### Point defects in crystals that contain germanium: calculated change in volume per atom and distance to the site's neighbours

Listed below are the change in volume per atom and distance to the site's neighbours of 9 point defects in crystals that contain germanium. All values were calculated at the PET-OMat-S+D3(BJ) level, with UPET used throughout.

| crystal | crystal structure | defect | change in volume (%) | mean distance to neighbours (Å) |
|---|---|---|---|---|
| CdGeP2 | I-42d | Bi-doped, cell of 40 atoms | 2.3 | 2.637 |
| Ga3TlGe4Te4 | Cm | Sn-doped, cell of 24 atoms | 1.8 | 2.786 |
| In2GeTe | I-42d | Sb-doped, cell of 32 atoms | 1.5 | 2.830 |
| Ge | diamond | Cd-doped, cell of 32 atoms | 1.4 | 2.584 |
| MgGeO3 | Cm | Ga-doped, cell of 30 atoms | 1.1 | 2.048 |
| GeO2 | P4_2/mnm | N-doped, cell of 24 atoms | 0.8 | 1.931 |
| Ge2SnN4 | R3m | Al-doped, cell of 28 atoms | 0.1 | 1.966 |
| SiGe7 | P3m1 | P-doped, cell of 72 atoms | -0.4 | 2.399 |
| SiGe | Pmna | 6.25% P, −3% biaxial strain in the (001) plane | -0.4 | 2.359 |

A larger distance to the site's neighbours is, in most cases, accompanied by a larger change in volume per atom. P-doped SiGe7 goes against this: its distance to the site's neighbours is larger than that of N-doped GeO2 (2.399 Å against 1.931 Å), yet its change in volume per atom is smaller (-0.4 % against 0.8 %).